Listed below are 12 crystals of space group I4/mmm together with their mean nearest-neighbour distance and maximum zone-centre phonon frequency without LO shift, as obtained from calculations with PBEsol in VASP. The mean atomic mass in the table is not a calculated result but follows directly from the chemical formula.

```
crystal   mean atomic mass (u)  mean nearest-neighbour distance (Å)  max. phonon at Γ, no LO shift (cm⁻¹)
AlHg3                   157.19                                2.982                                   117
Gd2TeO2                  94.82                                2.490                                   490
Sr4Sb2O                  87.14                                2.828                                   306
BaAg2S2                  83.44                                2.764                                   266
ZrPb2O4                  81.37                                2.156                                   550
Li2Ag3                   67.50                                2.680                                   356
Sr2ZnP2                  60.51                                2.513                                   414
HfTi2CN2                 52.37                                2.110                                   654
Al2Mo                    49.97                                2.671                                   316
Al3Sn                    49.91                                2.978                                   253
Nb2O5                    37.97                                1.904                                  1002
K2NiO2                   33.78                                2.093                                   830
```

Of all crystals listed, Nb2O5 shows the highest maximum zone-centre phonon frequency without LO shift (1002 cm⁻¹). At the other end of the range stands AlHg3, with 117 cm⁻¹. Ordering the crystals by maximum zone-centre phonon frequency without LO shift shows that the mean nearest-neighbour distance mostly runs the other way. Those with a higher maximum zone-centre phonon frequency without LO shift usually have a smaller mean nearest-neighbour distance. A counterexample is provided by Sr4Sb2O and BaAg2S2. The former has the higher maximum zone-centre phonon frequency without LO shift, 306 cm⁻¹ as opposed to 266 cm⁻¹, but the larger mean nearest-neighbour distance, 2.828 Å as opposed to 2.764 Å. Averaged over the 3 crystals that contain aluminium, the maximum zone-centre phonon frequency without LO shift is 229 cm⁻¹. The average for the other crystals is 541 cm⁻¹.